**The longitudinal speed of sound, Young's modulus and mean nearest-neighbour distance of crystals of four elements**

Here we compare 18 crystals of four elements. For each, the table gives the longitudinal speed of sound, Young's modulus and mean nearest-neighbour distance. These were calculated with PET-MAD-S 1.6, using UPET 0.3.1.

| crystal | structure | longitudinal speed of sound (km/s) | Young's modulus (GPa) | mean nearest-neighbour distance (Å) |
|---|---|---|---|---|
| Ta4VCN4 | Cm | 6.621 | 531.7 | 2.171 |
| SiGeSn2O8 | C2/m | 8.030 | 321.9 | 1.857 |
| ZrHfNbN3 | I4mm | 6.260 | 295.3 | 2.214 |
| Ta3Nb3C2N | P3 | 5.647 | 261.9 | 2.166 |
| Si5GePbC5 | Cm | 7.607 | 258.1 | 1.959 |
| Mg2SiGeN4 | Pc | 8.899 | 252.3 | 1.841 |
| Al4Ga2AsN5 | Cm | 8.238 | 251.9 | 1.952 |
| TiRu2WO8 | P2/m | 6.919 | 247.3 | 1.941 |
| Si7GeSn3C3 | Cm | 5.984 | 127.1 | 2.100 |
| BaMoGeO6 | P312 | 5.434 | 99.8 | 1.991 |
| Li2La2Si2Ge | Cmc2_1 | 4.943 | 98.3 | 2.726 |
| NaLuSeS | I4_1md | 4.304 | 94.6 | 2.717 |
| Be3CdSeS3 | Amm2 | 5.824 | 92.8 | 2.211 |
| CuAuSnBi | P3m1 | 3.248 | 70.1 | 2.702 |
| AlInBiAs | P3m1 | 3.723 | 60.7 | 2.581 |
| Cd5Te2Se2S | R3m | 3.438 | 41.2 | 2.672 |
| MgHgTeSe | Pmm2 | 3.136 | 30.2 | 2.678 |
| CsRbSCl6 | P4/nmm | 2.899 | 21.7 | 2.598 |

A higher longitudinal speed of sound usually means a smaller mean nearest-neighbour distance in this table. The link is a tendency, not an exact one. Compare Li2La2Si2Ge with CsRbSCl6. The longitudinal speed of sound of Li2La2Si2Ge is higher, 4.943 km/s against 2.899 km/s. But the mean nearest-neighbour distance of Li2La2Si2Ge is larger, 2.726 Å against 2.598 Å.